## Crystals of space group Pmmm that contain rhodium: lattice parameter a and lattice parameter b

For 7 crystals of space group Pmmm that contain rhodium, the table gives the lattice parameter a and lattice parameter b as calculated with r2SCAN in the unnamed code.

| crystal | a (Å) | b (Å) |
|---|---|---|
| Al4CoNi2Rh | 2.882 | 5.769 |
| Al6CoRh3Ru2 | 2.975 | 4.166 |
| MnZnNiRh | 3.041 | 4.092 |
| MnAlNiRh | 3.055 | 4.056 |
| MnGaNiRh | 3.244 | 3.954 |
| MnInNiRh | 3.382 | 4.148 |
| RhIrWMo | 3.877 | 3.888 |

Al4CoNi2Rh tops the table in lattice parameter b with 5.769 Å, while RhIrWMo is at the bottom with 3.888 Å. Crystals with a larger lattice parameter b mostly have a smaller lattice parameter a. MnInNiRh and MnAlNiRh are an exception. With 4.148 Å against 4.056 Å, MnInNiRh has the larger lattice parameter b, yet its lattice parameter a of 3.382 Å is larger than the 3.055 Å of MnAlNiRh. With one element replaced by the next in its group, the lattice parameter b follows no single direction: MnAlNiRh 4.056 Å, MnGaNiRh 3.954 Å, MnInNiRh 4.148 Å.